Films that contain phosphorus: ionisation energy and minimum direct gap

Calculations with PBE+D4 in CP2K 2026.2 gave the ionisation energy and minimum direct gap listed here. The table holds 8 films that contain phosphorus. These calculations start from structures relaxed with PBEsol.

| crystal | crystal structure | film | ionisation energy (eV) | minimum direct gap (eV) |
|---|---|---|---|---|
| In3AsP2(100) | I-4m2 | 6.3 Å | 5.1 | 1.02 |
| GaBP2(11-20) | P3m1 | 7.0 Å | 5.2 | 1.22 |
| Ca4P2O(100) | I4/mmm | 4.5 Å | 3.0 | 1.22 |
| AlGaPN(11-20) | P3m1 | 5.3 Å | 5.5 | 1.27 |
| GaP(110) | zinc blende | 15.4 Å | 5.3 | 1.77 |
| BP(10-10) | wurtzite | 8.3 Å | 5.2 | 1.83 |
| Ga2AsP(11-20) | P3m1 | 7.8 Å | 5.3 | 1.84 |
| Ga2PN(11-20) | R3m | 3.5 Å | 5.7 | 2.48 |

Compare minimum direct gap and ionisation energy. In most cases, the crystal with the larger minimum direct gap also has the higher ionisation energy. BP(10-10) and AlGaPN(11-20) are one exception. The minimum direct gap of BP(10-10) is larger (1.83 eV against 1.27 eV). But its ionisation energy is lower (5.2 eV against 5.5 eV). Ga2PN(11-20) has the largest minimum direct gap, at 2.48 eV. In3AsP2(100) has the smallest, at 1.02 eV.